# Crystals of space group Pmm2: maximum zone-centre phonon frequency without LO shift, shear modulus and minimum optical phonon frequency

The table holds 7 crystals of space group Pmm2. It lists their maximum zone-centre phonon frequency without LO shift, shear modulus and minimum optical phonon frequency. UPET 0.3.1 was used to compute these with PET-OMat-S.

<table>
<tr><th>crystal</th><th>max. phonon at Γ, no LO shift (cm⁻¹)</th><th>shear modulus (GPa)</th><th>min. optical phonon at Γ (cm⁻¹)</th></tr>
<tr><td>CaMgAsBr</td><td>330</td><td>6.55</td><td>60.39</td></tr>
<tr><td>AlInSbAs</td><td>313</td><td>26.21</td><td>58.61</td></tr>
<tr><td>LaZrHf2</td><td>134</td><td>32.91</td><td>60.00</td></tr>
<tr><td>LuZrHf2</td><td>153</td><td>54.15</td><td>74.30</td></tr>
<tr><td>Al3Ni3Ru2</td><td>382</td><td>60.48</td><td>127.84</td></tr>
<tr><td>Mn4Fe3CoPt4</td><td>255</td><td>86.64</td><td>63.89</td></tr>
<tr><td>Co2Ni3PdRu2</td><td>234</td><td>86.96</td><td>117.18</td></tr>
</table>

The highest shear modulus belongs to Co2Ni3PdRu2, with 86.96 GPa. The lowest belongs to CaMgAsBr, with 6.55 GPa. The shear modulus mostly grows with the minimum optical phonon frequency. A few crystals may break this pattern. Compare CaMgAsBr with AlInSbAs. The minimum optical phonon frequency is higher for CaMgAsBr, at 60.39 cm⁻¹ against 58.61 cm⁻¹. The shear modulus of CaMgAsBr, 6.55 GPa, is nevertheless lower than that of AlInSbAs, 26.21 GPa.